Mean nearest-neighbour distance and shear modulus in a set of crystals that contain silicon

The table lists 14 crystals that contain silicon with their mean nearest-neighbour distance and shear modulus, calculated with PET-MAD-S 1.6 in UPET 0.3.1.

| crystal | structure | mean nearest-neighbour distance (Å) | shear modulus (GPa) |
|---|---|---|---|
| W3Si4Ge2 | C2/m | 2.5940 | 158.7 |
| TaSi8SnC10 | R3m | 1.9047 | 144.1 |
| W2MoSiGe5 | C2 | 2.6079 | 122.8 |
| TiMoSi2Ge2 | F222 | 2.5560 | 122.3 |
| Ta2NbSiC4 | P3m1 | 2.0052 | 88.0 |
| Y2Re4SiGeC2 | Amm2 | 2.2002 | 73.7 |
| Pd5Pt3Si7Ge | Pm | 2.4367 | 70.3 |
| Ru4SiGe3 | R3 | 2.4156 | 68.1 |
| Si3Ge3C | Cm | 2.1391 | 62.5 |
| CoSi2 | fluorite | 2.2990 | 62.2 |
| Si3Ge7 | Cm | 2.4076 | 43.4 |
| Zn3CuSiSn3P8 | C2 | 2.3462 | 39.5 |
| SiGe3Pb2 | P3m1 | 2.5993 | 24.1 |
| BaAl4Si3 | P4/mmm | 2.6660 | 20.7 |

The largest mean nearest-neighbour distance belongs to BaAl4Si3, at 2.6660 Å. The smallest belongs to TaSi8SnC10, at 1.9047 Å. The shear modulus does not follow the mean nearest-neighbour distance in any clear way here.